## Computed mean nearest-neighbour distance, density and band gap across crystals of space group P3m1 that contain nitrogen

Here we compare mean nearest-neighbour distance, density and band gap for 15 crystals of space group P3m1 that contain nitrogen. The values come from calculations with LDA, run in ABINIT 10.8.3. Unlike the other values, the mean atomic mass is not computed. It is read off the formula.

```
crystal    mean nearest-neighbour distance (Å)  mean atomic mass (u)  density (g/cm³)  band gap (eV)
Al3BN4                                  1.7448                  18.5             3.37          4.564
AlBN2                                   1.6284                  16.5             3.42          4.099
AlGaB2N4                                1.6340                  21.8             4.43          3.581
YAl4GaN6                                1.9073                  29.2             4.27          2.573
AlGa5N6                                 1.9122                  38.3             5.84          2.421
ScGa5N6                                 1.9417                  39.8             5.75          2.292
ScAlB2N4                                1.6542                  18.7             3.55          1.830
Al4GaInN6                               1.8956                  31.4             4.71          1.619
Al2InN3                                 1.9039                  35.1             4.98          1.353
YScInN3                                 2.2844                  48.5             6.53          1.083
AlInB2N4                                1.6596                  27.4             5.07          1.013
YScGaN3                                 2.2173                  40.9             6.02          0.665
Ga2InN3                                 1.9490                  49.4             6.65          0.653
InB2PN2                                 1.6568                  32.6             5.06          0.489
YScAlN3                                 2.1898                  33.8             5.13          0.159
```

Of all the crystals here, YScInN3 has the largest mean nearest-neighbour distance. Its value is 2.2844 Å. The smallest mean nearest-neighbour distance is that of AlBN2, 1.6284 Å. Look at mean atomic mass and mean nearest-neighbour distance side by side. A higher mean atomic mass usually comes with a larger mean nearest-neighbour distance. One exception is AlGaB2N4 compared with Al3BN4. The mean atomic mass of AlGaB2N4 is higher (21.8 u against 18.5 u). Its mean nearest-neighbour distance, 1.6340 Å, is still smaller than the 1.7448 Å of Al3BN4. In the series YScAlN3 2.1898 Å, YScGaN3 2.2173 Å, YScInN3 2.2844 Å, only one element is replaced, down the same group. The mean nearest-neighbour distance grows step by step. Usually, LDA gives band gaps that are smaller than the measured ones.